**Point defects in crystals that contain sulfur compared by distance to the site's neighbours, change in volume per atom and substitution energy**

The table below lists the distance to the site's neighbours, change in volume per atom and substitution energy of 14 point defects in crystals that contain sulfur, all calculated with PET-OMat-S+D3(BJ) in UPET 0.3.1.

```json
[
  {"crystal": "WMoS4", "crystal structure": "P-6m2", "defect": "Sb-doped, +2% biaxial strain in the (0001) plane, cell of 24 atoms", "mean distance to neighbours (Å)": 2.53, "change in volume (%)": 0.157, "substitution energy (eV)": 5.09},
  {"crystal": "Mo4SeS7", "crystal structure": "P3m1", "defect": "In-doped, cell of 48 atoms", "mean distance to neighbours (Å)": 2.62, "change in volume (%)": 1.367, "substitution energy (eV)": 4.59},
  {"crystal": "HfS3", "crystal structure": "P2_1/m", "defect": "Sb-doped, cell of 32 atoms", "mean distance to neighbours (Å)": 2.85, "change in volume (%)": 1.955, "substitution energy (eV)": 3.77},
  {"crystal": "WS2", "crystal structure": "P6_3/mmc", "defect": "Sb-doped, +2.4% biaxial strain in the (0001) plane, cell of 24 atoms", "mean distance to neighbours (Å)": 2.75, "change in volume (%)": 1.633, "substitution energy (eV)": 2.20},
  {"crystal": "W4SeS7", "crystal structure": "P3m1", "defect": "As-doped, cell of 36 atoms", "mean distance to neighbours (Å)": 2.56, "change in volume (%)": 0.112, "substitution energy (eV)": 1.76},
  {"crystal": "In4Se3S", "crystal structure": "P3m1", "defect": "As-doped, cell of 32 atoms", "mean distance to neighbours (Å)": 2.60, "change in volume (%)": -0.287, "substitution energy (eV)": 1.45},
  {"crystal": "Hf2Se3S", "crystal structure": "Pm", "defect": "Te-doped, cell of 24 atoms", "mean distance to neighbours (Å)": 2.87, "change in volume (%)": 1.452, "substitution energy (eV)": 0.85},
  {"crystal": "WMoSeS3", "crystal structure": "P3m1", "defect": "Cr-doped, cell of 24 atoms", "mean distance to neighbours (Å)": 2.32, "change in volume (%)": -1.183, "substitution energy (eV)": 0.77},
  {"crystal": "HfSnS4", "crystal structure": "P-3m1", "defect": "In-doped, cell of 24 atoms", "mean distance to neighbours (Å)": 2.61, "change in volume (%)": 0.650, "substitution energy (eV)": 0.71},
  {"crystal": "WMo3Se4S4", "crystal structure": "P3m1", "defect": "Cr-doped, cell of 36 atoms", "mean distance to neighbours (Å)": 2.43, "change in volume (%)": -0.665, "substitution energy (eV)": 0.55},
  {"crystal": "MgCd2S3", "crystal structure": "P3m1", "defect": "Cl-doped, cell of 24 atoms", "mean distance to neighbours (Å)": 2.72, "change in volume (%)": 1.876, "substitution energy (eV)": 0.35},
  {"crystal": "ZrSn2Se5S", "crystal structure": "P3m1", "defect": "Al-doped, cell of 36 atoms", "mean distance to neighbours (Å)": 2.59, "change in volume (%)": -1.615, "substitution energy (eV)": -0.44},
  {"crystal": "MoS2", "crystal structure": "P6_3/mmc", "defect": "Ta-doped, cell of 24 atoms", "mean distance to neighbours (Å)": 2.43, "change in volume (%)": 0.607, "substitution energy (eV)": -0.52},
  {"crystal": "ZnHgSeS", "crystal structure": "Pmm2", "defect": "Cl-doped, cell of 32 atoms", "mean distance to neighbours (Å)": 2.75, "change in volume (%)": 0.543, "substitution energy (eV)": -0.59}
]
```

Looking down the distance to the site's neighbours column, the largest value belongs to Te-doped Hf2Se3S (2.87 Å) and the smallest to Cr-doped WMoSeS3 (2.32 Å). The change in volume per atom and the distance to the site's neighbours mostly go up together in this table: a larger change in volume per atom usually comes with a larger distance to the site's neighbours. Not every crystal fits, though. Ta-doped MoS2 has a larger change in volume per atom than As-doped In4Se3S (0.607 % against -0.287 %), yet a smaller distance to the site's neighbours (2.43 Å against 2.60 Å). In-doped Mo4SeS7 is a further exception. Its change in volume per atom is larger than that of Cl-doped ZnHgSeS (1.367 % against 0.543 %), yet its distance to the site's neighbours is smaller than that of Cl-doped ZnHgSeS (2.62 Å against 2.75 Å). On average, the distance to the site's neighbours is 2.47 Å for the 5 crystals that contain molybdenum and 2.70 Å for the rest.